The table below collects the mean nearest-neighbour distance and formation energy for 18 crystals that contain aluminium, computed with PET-OMAD-S in UPET. Mean atomic mass is different: there is no calculation behind it, just the chemical formula.

```
crystal                mean nearest-neighbour distance (Å)  mean atomic mass (u)  formation energy (eV/atom)
InAlN2 (Pmn2_1)                                       1.95                 42.45                      -0.693
Sc4AlInBN7 (Cm)                                       1.96                 30.75                      -1.210
AlGaPN (Pmc2_1)                                       2.05                 35.42                      -0.599
YAl5N6 (P-3m1)                                        2.08                 25.65                      -1.315
Al3In3P2N4 (P3m1)                                     2.09                 45.28                      -0.359
Al2BP3 (C222_1)                                       2.12                 26.28                      -0.393
Al2Ga4As3P2N (C2)                                     2.22                 52.80                      -0.393
Al3GaAs2P2 (Fmm2)                                     2.40                 45.31                      -0.456
AlGaIn2P4 (Pm)                                        2.40                 56.28                      -0.331
AlInP2 (Cm)                                           2.41                 50.94                      -0.381
AlGa2As3 (Imm2)                                       2.45                 65.20                      -0.347
AlIn4P5 (I-4)                                         2.46                 64.11                      -0.275
GaAl3As4 (Cc)                                         2.46                 56.29                      -0.398
AlIn3Sb2As2 (C2)                                      2.59                 95.60                      -0.160
Al3GaIr4 (Im-3m)                                      2.59                114.94                      -0.789
Ti2AlCu (Pmmm)                                        2.61                 46.57                      -0.226
TiAlAu (half-Heusler)                                 2.62                 90.61                      -0.454
ScAl2As3 (P-6m2)                                      2.63                 53.95                      -0.585
```

On the whole, mean atomic mass and mean nearest-neighbour distance go up together, in the sense that crystals whose mean atomic mass is higher mostly have a larger mean nearest-neighbour distance. One exception is AlGa2As3 against Ti2AlCu: AlGa2As3 has the higher mean atomic mass (65.20 u against 46.57 u), yet its mean nearest-neighbour distance is smaller, 2.45 Å against 2.61 Å. Next, AlIn3Sb2As2 and ScAl2As3 give us one more exception. Even though AlIn3Sb2As2 has the higher mean atomic mass (95.60 u, compared with 53.95 u for ScAl2As3), the mean nearest-neighbour distance of AlIn3Sb2As2 is smaller, at 2.59 Å against 2.63 Å. Nothing in the table has a mean nearest-neighbour distance above that of ScAl2As3, 2.63 Å, or below that of InAlN2, 1.95 Å.